Crystals that contain zirconium: Fermi velocity, formation energy and density of states near the Fermi level

Calculations with PBEsol in VASP gave the Fermi velocity, formation energy and density of states near the Fermi level of the 11 crystals that contain zirconium listed here. The mean atomic mass came from the formula alone and needed no calculation.

```
crystal            mean Fermi velocity (×10⁵ m/s)  formation energy (eV/atom)  DOS within 0.2 eV of the Fermi level (states/eV per atom)  mean atomic mass (u)
Zr2PC (R-3m)                                  6.2                       -1.16                                                      0.343                  56.4
Zr2AlN (R-3m)                                 4.6                       -1.17                                                      0.367                  55.9
ZrTaN2 (P4/mmm)                               9.4                       -1.51                                                      0.399                  75.0
Zr2SiGe (Pmmm)                                3.9                       -0.65                                                      0.437                  70.8
ZrTaC (R3m)                                   4.1                       -0.59                                                      0.622                  94.7
ZrHf (P-3m1)                                  3.3                        0.01                                                      0.915                 134.9
ZrAg (Cmcm)                                   3.2                       -0.04                                                      0.950                  99.5
ZrPd (CsCl type)                              5.0                       -0.59                                                      1.137                  98.8
BaLu2Zr (P-6m2)                               2.6                        0.22                                                      1.190                 144.6
ZrTiNi2 (Heusler)                             3.1                       -0.34                                                      1.309                  64.1
Zr2HfCr (Pmmm)                                3.2                        0.27                                                      1.481                 103.2
```

Crystals with a higher Fermi velocity tended to have a lower formation energy. Compared with ZrTiNi2, ZrHf had a higher Fermi velocity, 3.3 ×10⁵ m/s against 3.1 ×10⁵ m/s, but a higher formation energy, 0.01 eV/atom against -0.34 eV/atom, contrary to the tendency. The Fermi velocity ranged from 2.6 ×10⁵ m/s for BaLu2Zr to 9.4 ×10⁵ m/s for ZrTaN2.